Calculated density of states near the Fermi level, Fermi velocity, formation energy and mean nearest-neighbour distance for 10 crystals of three elements are tabulated here. Method: PBEsol, program: VASP 6.6.1.

\begin{tabular}{lrrrr}
\hline
crystal & DOS within 0.2 eV of the Fermi level (states/eV per atom) & mean Fermi velocity (×10⁵ m/s) & formation energy (eV/atom) & mean nearest-neighbour distance (Å) \\
\hline
ZnSnS2 (P4/mmm) & 0.2 & 7.9 & -0.3919 & 2.696 \\
InAgAu2 (P3m1) & 0.2 & 10.4 & 0.0031 & 2.874 \\
Li2AgBi (Heusler) & 0.3 & 7.4 & -0.3563 & 2.858 \\
SnSbF (P-6m2) & 0.5 & 7.0 & -0.7761 & 2.776 \\
NbWMo2 (P4/mmm) & 0.5 & 7.3 & -0.1009 & 2.743 \\
HfPtSi2 (Pmmm) & 0.5 & 5.7 & -0.6401 & 2.699 \\
Ni2AuBi (Heusler) & 0.5 & 5.3 & 0.0941 & 2.716 \\
AlNi2Ag (Heusler) & 0.6 & 5.2 & -0.2127 & 2.541 \\
V2AlC (R-3m) & 0.8 & 2.5 & -0.4879 & 2.188 \\
FePd2Pt (Heusler) & 0.8 & 3.0 & 0.0383 & 2.650 \\
\hline
\end{tabular}

The Fermi velocity is highest for InAgAu2 and lowest for V2AlC, at 10.4 ×10⁵ m/s and 2.5 ×10⁵ m/s. Crystals with a higher density of states near the Fermi level mostly have a lower Fermi velocity. Mean Fermi velocity: 7.7 ×10⁵ m/s for the 3 crystals that contain silver, 5.5 ×10⁵ m/s for the rest.